Effective electron mass and band gap for a set of crystals of four elements

This table contains 14 crystals of four elements together with their effective electron mass and band gap, each calculated with AK13 as implemented in VASP. All crystal structures were relaxed beforehand with r2SCAN.

```
crystal,electron mass (mₑ),band gap (eV)
SrGa2Ge2O8 (P-3),0.59,4.8
Ca3HfSnO7 (I4mm),0.66,4.2
Pb4TeSO10 (Cm),0.73,2.4
ZnAlSbTe (R3m),0.21,2.1
Lu4Cu4Se7S (Imm2),0.40,2.0
BeAg2SnS4 (I-4),0.42,1.9
Zn2SiGeP4 (I-4),0.60,1.9
Al4Cu4Se7S (Imm2),0.28,1.9
ScAg2BiS4 (P2/m),0.28,1.5
Zn2GePbP4 (I-4),0.26,0.9
BeAu2SnS4 (I-4),0.21,0.8
In4Cu4Se7S (Imm2),0.12,0.5
AlGaIn2Sb4 (R3m),0.05,0.3
AlIn2Sb2P (P3m1),0.08,0.3
```

A larger effective electron mass is mostly accompanied by a larger band gap in this table. One deviation concerns BeAg2SnS4 and ZnAlSbTe: with 0.42 mₑ against 0.21 mₑ, BeAg2SnS4 has the larger effective electron mass, yet its band gap, 1.9 eV, is smaller than the 2.1 eV of ZnAlSbTe. A further exception is Pb4TeSO10: its effective electron mass of 0.73 mₑ is larger than that of SrGa2Ge2O8 (0.59 mₑ), yet its band gap of 2.4 eV is smaller than that of SrGa2Ge2O8 (4.8 eV). Grouping the table by whether the crystals contain oxygen gives a mean effective electron mass of 0.66 mₑ for those 3 crystals and 0.26 mₑ for the others. The largest effective electron mass in the table is found for Pb4TeSO10, with 0.73 mₑ. The smallest effective electron mass is that of AlGaIn2Sb4, with 0.05 mₑ. A similar effective electron mass does not imply a similar band gap, as seen for SrGa2Ge2O8 (0.59 mₑ, 4.8 eV) and Zn2SiGeP4 (0.60 mₑ, 1.9 eV).